The formation energy and mean nearest-neighbour distance of crystals that contain aluminium from calculation

Listed in the table are the formation energy and mean nearest-neighbour distance of 14 crystals that contain aluminium, computed with PET-OMat-S using the UPET 0.3.1 code. The mean atomic mass was not obtained from the calculations but simply worked out from each formula.

```
crystal      structure  mean atomic mass (u)  formation energy (eV/atom)  mean nearest-neighbour distance (Å)
AlFe3H           Pm-3m                 39.11                      −0.183                                 1.99
AlGaSbN            R3m                 58.12                      −0.069                                 2.15
Al3SbPN           P3m1                 41.28                      −0.305                                 2.19
LiAlS2             R3m                 24.51                      −1.156                                 2.24
YAlInN3           P3m1                 45.45                      −0.760                                 2.25
AlGa4P5            R3m                 46.07                      −0.463                                 2.38
Al6SbAs5            Cm                 54.86                      −0.405                                 2.50
Al4Ni3Rh         Im-3m                 48.36                      −0.729                                 2.53
MnAlNiRh          Pmmm                 60.88                      −0.520                                 2.55
AlCu3             Pmmn                 54.41                      −0.196                                 2.58
Ti2AlW          P4/mmm                 76.64                      −0.285                                 2.75
NbAl2             Fddd                 48.96                      −0.033                                 2.76
Ba3Al3SiGe2        R32                 74.03                      −0.439                                 2.87
ScAlCdAu         F-43m                 95.33                      −0.391                                 2.92
```

If you sort the table by mean atomic mass, you will find that a higher mean atomic mass generally means a larger mean nearest-neighbour distance. Not every pair follows this pattern. Compare AlGaSbN and AlGa4P5: AlGaSbN has the higher mean atomic mass, 58.12 u to 46.07 u, and still its mean nearest-neighbour distance, 2.15 Å, is smaller than the 2.38 Å of AlGa4P5. MnAlNiRh and NbAl2 likewise do not follow this pattern. With 60.88 u, MnAlNiRh has a higher mean atomic mass than NbAl2, which has 48.96 u, but the mean nearest-neighbour distance of MnAlNiRh (2.55 Å) is smaller than that of NbAl2 (2.76 Å). The mean nearest-neighbour distance is largest for ScAlCdAu (2.92 Å) and smallest for AlFe3H (1.99 Å).